All values in this table were calculated with SevenNet-0, using SevenNet. It covers the volume per atom and transverse speed of sound of 9 crystals that contain silicon.

| crystal | structure | volume per atom (Å³) | transverse speed of sound (km/s) |
|---|---|---|---|
| Al4SiO8 | C2/m | 9.805 | 5.332 |
| ZrSi2GeO8 | C2/m | 9.638 | 5.026 |
| Si7PbC8 | P3m1 | 11.355 | 4.729 |
| Mg2SiSnN4 | P2_1 | 12.494 | 4.137 |
| ZrSiGeSnO8 | I-4m2 | 11.690 | 3.910 |
| Co3IrSi3Ge | R3 | 12.015 | 2.580 |
| Ti2Co2SiGe | Pmn2_1 | 13.411 | 2.572 |
| HfCo2NiSi4 | Pm | 13.268 | 2.373 |
| Mn2Al2SiGe | P4mm | 14.418 | 2.107 |

- The transverse speed of sound was highest for Al4SiO8 (5.332 km/s) and lowest for Mn2Al2SiGe (2.107 km/s).
- As a rule, where the volume per atom was larger, the transverse speed of sound was lower.
- Against the tendency, Al4SiO8 shows a larger volume per atom than ZrSi2GeO8 (9.805 Å³ vs. 9.638 Å³), while its transverse speed of sound is higher (5.332 km/s vs. 5.026 km/s).
- Averaged over the 3 crystals that contain cobalt, the transverse speed of sound was 2.508 km/s. For the rest it was 4.207 km/s.